**Data set: crystals of space group Pmm2 and their effective hole mass, band gap and effective electron mass**

The table lists 13 crystals of space group Pmm2 together with their effective hole mass, band gap and effective electron mass. All values were calculated with PBEsol in Quantum ESPRESSO 7.5.

| crystal | hole mass (mₑ) | band gap (eV) | electron mass (mₑ) |
|---|---|---|---|
| AlGa3SbAs3 | 0.1 | 0.303 | 0.030 |
| Ga4As3P | 0.1 | 0.721 | 0.045 |
| ZnCd3Se4 | 0.1 | 0.551 | 0.056 |
| MgZn5Te6 | 0.2 | 1.362 | 0.098 |
| Be2Cd4Te5Se | 0.2 | 0.920 | 0.118 |
| Sc2AlIn3N6 | 0.5 | 0.915 | 0.142 |
| CaMgAsBr | 1.9 | 0.998 | 0.194 |
| ZrHfSe2O2 | 0.4 | 0.691 | 0.221 |
| B3AsP2 | 0.3 | 0.996 | 0.300 |
| KNaHf4Bi2O12 | 1.8 | 3.411 | 0.518 |
| Ta2O5 | 1.8 | 2.023 | 0.571 |
| Ta3SbO10 | 2.0 | 1.296 | 0.616 |
| MgMnTeSe | 0.3 | 0.554 | 1.404 |

Of all the crystals, MgMnTeSe has the largest effective electron mass, with 1.404 mₑ. At the other end stands AlGa3SbAs3, with 0.030 mₑ. There is a general trend between the effective hole mass and the effective electron mass. It is not strict, but a larger effective hole mass mostly means a larger effective electron mass. An example against the trend is CaMgAsBr compared with MgMnTeSe. With 1.9 mₑ against 0.3 mₑ, CaMgAsBr has the larger effective hole mass. Its effective electron mass, however, is smaller: 0.194 mₑ against 1.404 mₑ. We should keep one limit in mind. The calculations say nothing about whether each crystal can be made. Some are purely theoretical.